## Computed defect formation energy and outward shift of the neighbours across point defects in crystals that contain zinc

For 18 point defects in crystals that contain zinc, we calculated the defect formation energy and outward shift of the neighbours with PET-OMat-S as implemented in UPET.

| crystal | crystal structure | defect | defect formation energy (eV) | mean outward shift of neighbours (Å) |
|---|---|---|---|---|
| Mg2Zn4Te3S3 | P3m1 | S-on-Te antisite (site 2 of 3), cell of 36 atoms | -0.755 | -0.232 |
| ZnCdSeS | Pmc2_1 | S-on-Se antisite, cell of 32 atoms | -0.140 | -0.088 |
| Mg6Zn2BN | P4/mmm | Zn vacancy, cell of 39 atoms | 0.471 | 0.090 |
| Mg3ZnIn2 | P-62m | In vacancy, cell of 35 atoms | 0.497 | -0.049 |
| ZnHgS2 | P3m1 | Hg-on-Zn antisite (site 2 of 3), cell of 36 atoms | 1.275 | 0.177 |
| ZnSe | R3m | Zn vacancy (site 2 of 4), cell of 31 atoms | 1.552 | -0.058 |
| Na2Zn2SbAs | P4mm | Zn-on-Na antisite (9-fold site), cell of 24 atoms | 1.616 | -0.040 |
| Zn2Pt | antifluorite | Zn vacancy, cell of 23 atoms | 1.670 | 0.000 |
| Mg2ZnHg2Te5 | Cm | Hg vacancy (site 1 of 2), cell of 29 atoms | 1.763 | -0.249 |
| Zn2InCuSe4 | I-42m | Se vacancy, cell of 31 atoms | 2.397 | 0.015 |
| ZnCd2TeSeS | Pmm2 | Zn vacancy (next to 2 S and 2 Te), cell of 23 atoms | 2.602 | -0.028 |
| Zn2SiGeN4 | Pc | Ge-on-Zn antisite (site 2 of 2), cell of 32 atoms | 2.650 | 0.145 |
| Zn2PI | – | Zn vacancy (3-fold site), sheet, cell of 35 atoms | 2.839 | 0.036 |
| Mg2ZnCd2Te5 | Cm | Te vacancy (next to 1 Cd, 2 Mg and 1 Zn), cell of 29 atoms | 2.851 | -0.204 |
| Zn3Se2S | P6_3mc | Zn vacancy (next to 4 Se), cell of 35 atoms | 2.893 | -0.120 |
| MgZn3Se2S2 | P3m1 | Se vacancy (next to 3 Mg and 1 Zn), cell of 31 atoms | 3.455 | -0.245 |
| Zn5CdSeS5 | P3m1 | S vacancy (site 1 of 5), cell of 35 atoms | 3.554 | -0.065 |
| ZnSiO3 | R32 | Si vacancy, cell of 39 atoms | 10.558 | 0.267 |

The outward shift of the neighbours is largest for the Si vacancy in ZnSiO3 and smallest for the Hg vacancy in Mg2ZnHg2Te5. In this table, the defect formation energy and the outward shift of the neighbours show no clear relation.

The mean outward shift of the neighbours is -0.178 Å among the 4 crystals that contain tellurium and 0.005 Å among the others. The defect formation energy is almost equal for the Zn vacancy in Zn2PI (2.839 eV) and the Te vacancy in Mg2ZnCd2Te5 (2.851 eV), whereas the outward shift of the neighbours is 0.036 Å and -0.204 Å, respectively.